The table lists 6 crystals that contain magnesium. For each, it gives the mean nearest-neighbour distance, density and Fermi velocity. The values were calculated with r2SCAN in the unnamed code.

```
crystal                mean nearest-neighbour distance (Å)  density (g/cm³)  mean Fermi velocity (×10⁵ m/s)
MgCuBi (half-Heusler)                                 2.75            7.669                           7.434
Mg2ZnTl (F-43m)                                       3.02            6.204                          12.802
MgAgSn (half-Heusler)                                 2.81            6.125                          10.214
LiMgBi (half-Heusler)                                 2.82            5.795                           6.335
MgZnTe2 (P4/mmm)                                      2.92            5.727                           3.775
Mg2InN (R-3m)                                         2.40            4.347                           5.768
```

- A higher density generally went with a higher Fermi velocity. This was a tendency, not a strict rule.
- The tendency failed for MgCuBi and Mg2ZnTl. MgCuBi had a higher density (7.669 g/cm³ against 6.204 g/cm³). But its Fermi velocity of 7.434 ×10⁵ m/s was lower than the 12.802 ×10⁵ m/s of Mg2ZnTl.
- The highest density belonged to MgCuBi. It came to 7.669 g/cm³. The lowest belonged to Mg2InN, at 4.347 g/cm³.